### Films that contain cobalt: calculated net spin moment per atom and mean nearest-neighbour distance

Calculations with PBE in Quantum ESPRESSO yielded the net spin moment per atom and mean nearest-neighbour distance of 7 films that contain cobalt, which are listed below.

| crystal | crystal structure | film | net moment per atom (μB) | mean nearest-neighbour distance (Å) |
|---|---|---|---|---|
| Ti2Al3Co(010) | – | 12 Å, Co at the surface | 0.04 | 2.6381 |
| MnCoPb(11-20) | P6_3/mmc | 9.0 Å | 1.66 | 2.5677 |
| CoRh(11-20) | WC type | 8.0 Å | 1.38 | 2.4865 |
| Al2CoRh(110) | P4/mmm | 8.3 Å | 0.07 | 2.4754 |
| SrCo2As2(101) | I4/mmm | 11.3 Å | 0.00 | 2.4552 |
| FeCo(010) | Cmmm | 12.1 Å | 2.26 | 2.4291 |
| HfCoSi(110) | half-Heusler | 10.2 Å | 0.00 | 2.4097 |

No clear relation between the mean nearest-neighbour distance and the net spin moment per atom is apparent in these data.